## Band gaps across crystals of space group Imma that contain gallium, calculated values

I ran PBE calculations in FLEUR for 6 crystals of space group Imma that contain gallium and collected their band gaps in the table below. Structural relaxation was done separately, with PBEsol, before the calculations reported here. I derived the mean atomic mass from each formula. It is not an output of the calculations.

```
crystal     mean atomic mass (u)  band gap (eV)
ScAlGaInN4                 39.06           1.98
ZnAlGaO4                   32.30           3.25
ScAlGa                     47.22           0.00
InGaZnO4                   44.85           1.71
ScZnGaO4                   34.87           2.77
ScGa2InN4                  44.41           0.91
```

I find the largest band gap for ZnAlGaO4, 3.25 eV, and the smallest band gap for ScAlGa, 0.00 eV. Sorting the table by mean atomic mass puts most crystals in roughly the reverse order by band gap, so a higher mean atomic mass usually means a smaller band gap. Not every crystal fits. Compared with ScGa2InN4, InGaZnO4 has a higher mean atomic mass (44.85 u versus 44.41 u) but a larger band gap (1.71 eV versus 0.91 eV). Averaged over the 3 crystals that contain oxygen, the band gap is 2.58 eV, against 0.96 eV for the rest.